So far, 13 crystals that contain titanium have been calculated with PW91 in SIESTA, and their densities of states near the Fermi level are listed in the table. Before these calculations, all structures were relaxed with PBE. The column of mean atomic masses follows from each formula and needs no calculation.

```
crystal    structure  mean atomic mass (u)  DOS within 0.2 eV of the Fermi level (states/eV per atom)
Hf2TiCN2        P3m1                    74                                                      0.303
HfTiSi2       P2_1/m                    71                                                      0.290
Ti3Sn           Cmcm                    66                                                      0.991
TiAs        P6_3/mmc                    61                                                      0.482
HfTi3Si4        Pmm2                    54                                                      0.515
TiSiGe          C2/c                    50                                                      0.367
TiAl6W          C2/m                    49                                                      0.245
Zr4TiC5         C2/m                    47                                                      0.155
TiMoN2          P3m1                    43                                                      0.537
ZrTi2MoN4        R3m                    42                                                      0.465
Ti3Nb2N5        R-3m                    40                                                      0.403
TiSi            Pnma                    38                                                      0.312
Ti2CrN3         Immm                    32                                                      0.371
```

As far as this table goes, knowing the density of states near the Fermi level says little about the mean atomic mass. The highest density of states near the Fermi level in the table belongs to Ti3Sn, at 0.991 states/eV per atom, and the lowest to Zr4TiC5, at 0.155 states/eV per atom.